Calculated data: band gaps of 12 crystals that contain carbon. Method: HSE06@PBE. Program: GPAW 26.7.0. The calculations use structures relaxed beforehand with PBEsol. The mean atomic mass is given for reference. It follows directly from the formula.

| crystal | structure | band gap (eV) | mean atomic mass (u) |
|---|---|---|---|
| Si6GeC5 | R3 | 2.271 | 25 |
| Si2SnCO8 | P3m1 | 4.689 | 26 |
| GeCN2O | P2_1 | 5.413 | 26 |
| SnC5N8 | I-4 | 2.097 | 21 |
| Si4PbC5 | P3m1 | 1.336 | 38 |
| Al5C3N | P6_3mc | 1.769 | 21 |
| SrCO3 | R-3c | 6.651 | 30 |
| SnC3O8 | C2 | 4.839 | 24 |
| SiGe2C5 | I-42m | 1.958 | 29 |
| BeSiCO | Pmm2 | 1.701 | 16 |
| Si2PbC3 | P6_3mc | 1.250 | 50 |
| SiSnC2 | R3m | 1.728 | 43 |

Band gap ranges from 1.250 eV for Si2PbC3 to 6.651 eV for SrCO3. The mean atomic mass does not follow the band gap in any clear way in these data.

Split the table by whether the crystals contain oxygen. The 5 that do have a mean band gap of 4.659 eV. The others average 1.773 eV. Similar band gap does not mean similar mean atomic mass here. BeSiCO and SiSnC2 have 1.701 eV and 1.728 eV, but 16 u and 43 u.